SevenNet calculations at the SevenNet-l3i5 level were carried out for 16 crystals of space group Pmm2, and the resulting density and volume per atom are tabulated below. No calculation is required for the mean atomic mass, which is determined by the formula.

```
crystal      mean atomic mass (u)  density (g/cm³)  volume per atom (Å³)
Na2Mg2SeC                   30.93              2.3                  22.2
Ca3ZnO4                     31.20              3.3                  15.5
Al3GaAs2P2                  45.31              3.4                  22.0
Ca2ZrTiO6                   31.52              3.7                  14.0
Mg3Zn2Cd3O8                 41.81              6.1                  11.3
SrZr2PbO6                   57.33              6.3                  15.1
Ba3HfTi2O9                  55.35              6.6                  13.9
HfW2GeO10                   55.63              7.1                  13.1
LaTaPb2O6                   83.03              7.6                  18.1
ZrHf2TiO8                   52.01              7.8                  11.1
Al4NiRh2Ir                  70.58              8.7                  13.4
HfTiPb2O6                   73.68              8.8                  13.9
InCdAg2                    110.74              9.1                  20.2
CuAg5Sn2                   105.04              9.3                  18.7
ZrTaC2                      74.05             10.2                  12.1
Zn3Pt3SnSb                 127.73             12.3                  17.2
```

The density ranges from 2.3 g/cm³ for Na2Mg2SeC to 12.3 g/cm³ for Zn3Pt3SnSb. Where the mean atomic mass is higher, the density is, as a rule, higher too.

An exception is formed by SrZr2PbO6 and ZrHf2TiO8: the mean atomic mass of SrZr2PbO6 (57.33 u) is higher than that of ZrHf2TiO8 (52.01 u), yet its density (6.3 g/cm³) is lower than that of ZrHf2TiO8 (7.8 g/cm³). SrZr2PbO6 is the less dense of the two, although its atoms are heavier. This is explained by the room they take up: the volume per atom is 15.1 Å³ for SrZr2PbO6 against 11.1 Å³ for ZrHf2TiO8. Since density is the mean atomic mass divided by the volume per atom, the larger volume outweighs the heavier atoms.